Listed here are 9 point defects in crystals that contain nickel together with their maximum atomic spin moment and density of states near the Fermi level. The values come from PBEsol calculations run in VASP.

```
crystal       crystal structure                               defect  max. spin moment of an atom (μB)  DOS within 0.4 eV of the Fermi level (states/eV per atom)
FeNi                       R-3m           Zn-doped, cell of 32 atoms                               2.4                                                        1.1
NbNi3                      Pmmn           Fe-doped, cell of 32 atoms                               2.8                                                        0.7
FeNi3                Cu3Au type                               25% Zn                               2.8                                                        0.8
Fe4Ni7Pt5                 P-4m2                               10% Ag                               3.1                                                        0.9
MnFe2Ni9                 P4/mmm                             11.1% Co                               3.1                                                        0.9
Fe4CoNi2Pt               P4/mmm            B-doped, cell of 32 atoms                               2.6                                                        0.9
AlCoNi                     P3m1         Al vacancy, cell of 26 atoms                               1.4                                                        1.1
FeNiB2                     Amm2  Fe-on-Ni antisite, cell of 24 atoms                               0.9                                                        0.5
Fe3Ni4Pd3Pt2               P2/m           Au-doped, cell of 24 atoms                               3.1                                                        1.0
```

There is no clear connection between the maximum atomic spin moment and the density of states near the Fermi level of these crystals.